Calculated mean nearest-neighbour distance and band gap of films with (111) faces

Values of mean nearest-neighbour distance and band gap were computed with WC in SIESTA for 6 films with (111) faces. They are listed below.

| crystal | crystal structure | film | mean nearest-neighbour distance (Å) | band gap (eV) |
|---|---|---|---|---|
| Rb2S(111) | – | 9 Å, Rb at the surface | 3.31 | 2.166 |
| PtSn2(111) | fluorite | 14.9 Å | 2.79 | 0.000 |
| Cu3Au(111) | Cu3Au type | 6.4 Å | 2.58 | 0.000 |
| SrF2(111) | fluorite | 10.2 Å | 2.48 | 6.882 |
| Si3Br(111) | – | 10 Å, H-capped, Br at the surface | 2.31 | 0.793 |
| Ag2O(111) | Pn-3m | 10.9 Å | 2.06 | 0.402 |

The values show no clear connection between band gap and mean nearest-neighbour distance.